The table lists the Young's modulus, Debye temperature and maximum zone-centre phonon frequency without LO shift of 12 crystals that contain hafnium, as calculated with MACE-MPA-0 in MACE. Calculations of this sort leave open whether all these crystals can be made. Some of them have so far existed only on paper.

| crystal | Young's modulus (GPa) | elastic Debye temperature (K) | max. phonon at Γ, no LO shift (cm⁻¹) |
|---|---|---|---|
| Hf3TaC4 (Pm-3m) | 540 | 591.80 | 613.32 |
| ZrHfNb2Si8 (Imm2) | 239 | 528.02 | 396.78 |
| HfTiSi2Ge2 (C2) | 216 | 449.60 | 303.15 |
| HfV2Si3C6 (P31m) | 210 | 576.43 | 663.37 |
| KHf2BiO6 (Amm2) | 180 | 402.52 | 750.78 |
| KScHf2O6 (Amm2) | 166 | 437.67 | 781.70 |
| HfZn4SnO8 (P2/m) | 153 | 424.15 | 674.00 |
| CaHfRu4Ge4 (C2/m) | 106 | 273.76 | 282.11 |
| ZrHfNb2O8 (C222) | 90 | 329.98 | 617.97 |
| SrHfSe3 (cubic perovskite) | 70 | 231.66 | 204.10 |
| Zr2HfWS8 (C2/m) | 61 | 259.56 | 327.17 |
| HfVSe4 (Pc) | 57 | 211.48 | 202.45 |

Of all crystals listed, Hf3TaC4 has the highest Young's modulus (540 GPa), while HfVSe4 has the lowest (57 GPa). On the whole, a higher Young's modulus goes together with a higher Debye temperature in this table. The tendency does not hold for every pair. For ZrHfNb2Si8, the Young's modulus is higher than for HfV2Si3C6 (239 GPa and 210 GPa), but the Debye temperature is lower (528.02 K and 576.43 K).